# Films with (010) faces that contain nitrogen: electron affinity, band gap and ionisation energy

Given: the electron affinity, band gap and ionisation energy of 10 films with (010) faces that contain nitrogen, as calculated with LDA in CP2K. Before these calculations, the crystal structures were relaxed with PBEsol.

```
crystal         crystal structure    film  electron affinity (eV)  band gap (eV)  ionisation energy (eV)
B4PN3(010)                     Cm   6.8 Å                    3.87            2.1                     5.9
TiSiN2O(010)                   Cc  11.6 Å                    3.70            1.8                     5.5
ZnGeN2(010)                P2_1/c   9.6 Å                    4.55            1.6                     6.2
Ga3AlN4(010)                   Cm   4.7 Å                    4.41            1.4                     5.8
Al3InN4(010)                   Cm   4.8 Å                    4.40            1.1                     5.5
Sc2InN3(010)                 Immm   6.8 Å                    3.38            1.1                     4.4
Y2Sc2InN5(010)               Immm   9.3 Å                    3.42            0.6                     4.1
Sc3AlN4(010)                 C2/m   7.7 Å                    3.25            0.5                     3.8
B2AsN(010)                   C2/m   6.6 Å                    4.81            0.4                     5.2
ScInN2(010)                  C2/m   6.5 Å                    4.41            0.3                     4.7
```

Crystals with a larger band gap mostly have a higher ionisation energy. An exception: Sc2InN3(010) has a larger band gap than B2AsN(010) (1.1 eV against 0.4 eV), and still its ionisation energy of 4.4 eV is lower than that of B2AsN(010), 5.2 eV. Likewise, Y2Sc2InN5(010) has a larger band gap than ScInN2(010), 0.6 eV compared with 0.3 eV, and still its ionisation energy is lower, 4.1 eV compared with 4.7 eV. Averaged over the 4 crystals that contain scandium, the band gap is 0.6 eV, against 1.4 eV for the others.